## Calculated Grüneisen parameter, extinction coefficient at 193 nm, refractive index at 589 nm and refractive index at 193 nm of crystals of space group I-42m

I ran PBEsol calculations in VASP 6.6.1 for 6 crystals of space group I-42m, and the table below gives the Grüneisen parameter, extinction coefficient at 193 nm, refractive index at 589 nm and refractive index at 193 nm that came out of them.

<table>
<tr><th>crystal</th><th>Grüneisen parameter at 300 K</th><th>extinction coefficient at 193 nm</th><th>refractive index at 589 nm</th><th>refractive index at 193 nm</th></tr>
<tr><td>Cu2ZnSnSe4</td><td>0.8</td><td>2.128</td><td>3.11</td><td>1.9</td></tr>
<tr><td>CdCu2SiTe4</td><td>0.9</td><td>2.231</td><td>3.59</td><td>1.4</td></tr>
<tr><td>ZnCu2GeSe4</td><td>0.9</td><td>2.186</td><td>3.06</td><td>2.0</td></tr>
<tr><td>ZnCu2SiSe4</td><td>0.9</td><td>2.222</td><td>3.29</td><td>2.1</td></tr>
<tr><td>ZnCu2GeS4</td><td>1.0</td><td>1.944</td><td>2.97</td><td>2.5</td></tr>
<tr><td>Zr3HfO8</td><td>2.3</td><td>1.024</td><td>2.45</td><td>2.7</td></tr>
</table>

The Grüneisen parameter follows the refractive index at 193 nm fairly well, in the sense that crystals whose refractive index at 193 nm is higher mostly have a larger Grüneisen parameter too. An example that does not follow the pattern is Cu2ZnSnSe4, whose refractive index at 193 nm of 1.9 exceeds the 1.4 of CdCu2SiTe4, while the Grüneisen parameter of Cu2ZnSnSe4 (0.8) is smaller than that of CdCu2SiTe4 (0.9).

The mean Grüneisen parameter is 0.9 for the 3 crystals that contain selenium and 1.4 for all the others. The largest Grüneisen parameter belongs to Zr3HfO8 and the smallest Grüneisen parameter belongs to Cu2ZnSnSe4, with values of 2.3 and 0.8.